### Computed formation energy and mean nearest-neighbour distance of selected crystals that contain titanium

This table reports calculated formation energy and mean nearest-neighbour distance for 13 crystals that contain titanium. The calculations used LDA in the unnamed plane-wave code. The mean atomic mass is not a result of the calculations but follows directly from the chemical formula.

| crystal | structure | formation energy (eV/atom) | mean atomic mass (u) | mean nearest-neighbour distance (Å) |
|---|---|---|---|---|
| BaLaTi2O6 | Fm-3m | -3.58 | 47 | 2.113 |
| HfTi2WO8 | Cm | -3.14 | 49 | 1.884 |
| Ti2NbWO8 | Pm | -2.97 | 42 | 1.938 |
| TiNbN2 | P4/mmm | -1.76 | 42 | 2.132 |
| Ti2Se3S | P3m1 | -1.24 | 61 | 2.468 |
| RbTiSeS | Pmm2 | -1.07 | 61 | 2.536 |
| TiNbW2Se4S4 | P-6m2 | -0.95 | 79 | 2.467 |
| TiVPb2S6 | Pmm2 | -0.81 | 71 | 2.341 |
| La2Ti3AuSi4 | P-4m2 | -0.73 | 73 | 2.640 |
| Ti4W3MoSi8 | Pm | -0.47 | 66 | 2.475 |
| Ti2CoCu | P2_1/m | -0.19 | 55 | 2.396 |
| Ti2Ag | I4/mmm | -0.09 | 68 | 2.777 |
| TiCu | R-3m | 0.09 | 56 | 2.611 |

For the majority of entries, a larger mean nearest-neighbour distance is accompanied by a higher formation energy. Comparing RbTiSeS with Ti2CoCu gives a counterexample. The mean nearest-neighbour distance of RbTiSeS (2.536 Å) exceeds that of Ti2CoCu (2.396 Å), while the formation energy of RbTiSeS (-1.07 eV/atom) is lower than that of Ti2CoCu (-0.19 eV/atom). The 3 crystals that contain oxygen have a mean formation energy of -3.23 eV/atom, the others one of -0.72 eV/atom.